Crystals that contain aluminium and their calculated Debye temperature and electronic permittivity

Collected here are the Debye temperature and electronic permittivity of 11 crystals that contain aluminium. None of the values is taken from experiment, since each was obtained in a PBEsol calculation with VASP.

```
crystal     structure  elastic Debye temperature (K)  electronic relative permittivity
AlGa3H12         R-3m                         529.12                             5.820
ScAlO3            R-3                         771.42                             4.290
Al3In2P5          R3m                         396.89                             9.264
AlP          wurtzite                         525.07                             8.406
Sc2AlN3         I-4m2                         564.19                             6.279
AlAs         wurtzite                         374.52                             9.537
GaAlP2          P-4m2                         472.25                             9.458
Sc2AlInN4       P-4m2                         463.39                             6.495
YScAlGaN4          Pm                         425.30                             6.349
Sr2VAlO6        Fm-3m                         703.29                             6.312
Sc3Al2InN6       P31m                         525.46                             6.308
```

Within the table, ScAlO3 has the highest Debye temperature, at 771.42 K, while AlAs has the lowest, at 374.52 K. On the whole, the electronic permittivity is lower where the Debye temperature is higher, even if not every pair of crystals follows this pattern. Not all crystals follow the trend, as AlP and YScAlGaN4 show. The Debye temperature is higher for AlP (525.07 K versus 425.30 K), but the electronic permittivity of AlP, 8.406, is higher than that of YScAlGaN4, 6.349. For GaAlP2 the Debye temperature is 472.25 K and for Sc2AlInN4 it is 463.39 K, so the two hardly differ, yet the electronic permittivity amounts to 9.458 in the first case and 6.495 in the second.